For 10 hydrogen interstitials I calculated the density of states near the Fermi level and defect formation energy with PBEsol, running the calculations in Quantum ESPRESSO 7.5. The results are in the table that follows.

| crystal | crystal structure | defect | DOS within 0.4 eV of the Fermi level (states/eV per atom) | defect formation energy (eV) |
|---|---|---|---|---|
| Ti | fcc | H interstitial, cell of 28 atoms | 1.6 | -0.839 |
| RhO2 | P4_2/mnm | H interstitial, cell of 25 atoms | 0.5 | -0.734 |
| Zr | hcp | H interstitial, cell of 37 atoms | 1.1 | -0.588 |
| TaMoC2 | P-6m2 | H interstitial, cell of 37 atoms | 0.5 | -0.253 |
| Rb | bcc | H interstitial, cell of 33 atoms | 0.8 | -0.030 |
| AlTc2 | I4/mmm | H interstitial, cell of 28 atoms | 0.5 | 0.483 |
| In | R-3m | H interstitial, cell of 28 atoms | 0.4 | 0.788 |
| MoSi2 | I4/mmm | H interstitial, cell of 28 atoms | 0.1 | 1.169 |
| MoN | P6_3/mmc | H interstitial, cell of 33 atoms | 0.4 | 1.688 |
| TaC | rock salt | H interstitial, cell of 33 atoms | 0.3 | 1.915 |

The defect formation energy ranges from -0.839 eV for the H interstitial in Ti to 1.915 eV for the H interstitial in TaC. As a tendency, the density of states near the Fermi level falls as the defect formation energy rises in this table. Compare the H interstitial in Rb with the H interstitial in RhO2. Although the H interstitial in Rb has the higher defect formation energy, -0.030 eV against -0.734 eV, its density of states near the Fermi level of 0.8 states/eV per atom is higher than that of the H interstitial in RhO2, 0.5 states/eV per atom.